Here we have 12 crystals that contain nitrogen. For each one the table gives the density of states near the Fermi level, volume per atom and formation energy. These are calculated values, from LDA runs in VASP 6.6.1.

```
crystal    structure  DOS within 0.2 eV of the Fermi level (states/eV per atom)  volume per atom (Å³)  formation energy (eV/atom)
AlInSbN          R3m                                                      0.263                 20.86                      −0.092
Y3CdN          Pm-3m                                                      0.785                 21.05                      −1.064
Hf3V2CN4        R-3m                                                      0.460                 10.11                      −1.664
Ta3WN4         P-3m1                                                      0.238                 10.33                      −1.258
NbN         P6_3/mmc                                                      0.509                 10.66                      −1.283
Zr3MoN4        P-6m2                                                      0.550                 11.06                      −1.690
YSc4N5          R-3m                                                      0.035                 11.51                      −2.242
Nb3CN2           R32                                                      0.424                 10.67                      −1.159
NbVCN           Pmm2                                                      0.504                 11.15                      −0.871
Mo4N3         I4/mmm                                                      0.866                 10.62                      −0.561
LaHfN2          R-3m                                                      0.262                 13.65                      −1.984
TiCrRu2N2       P4mm                                                      1.232                 10.62                      −0.057
```

In this set, Y3CdN has the largest volume per atom: 21.05 Å³. Hf3V2CN4 lies at the other end, with 10.11 Å³. In this table, knowing the volume per atom of a crystal tells you little about its density of states near the Fermi level. The two are not clearly linked. Nb3CN2 and TiCrRu2N2 have nearly equal volume per atom, 10.67 Å³ and 10.62 Å³. Yet for Nb3CN2 the density of states near the Fermi level is 0.424 states/eV per atom, and for TiCrRu2N2 it is 1.232 states/eV per atom.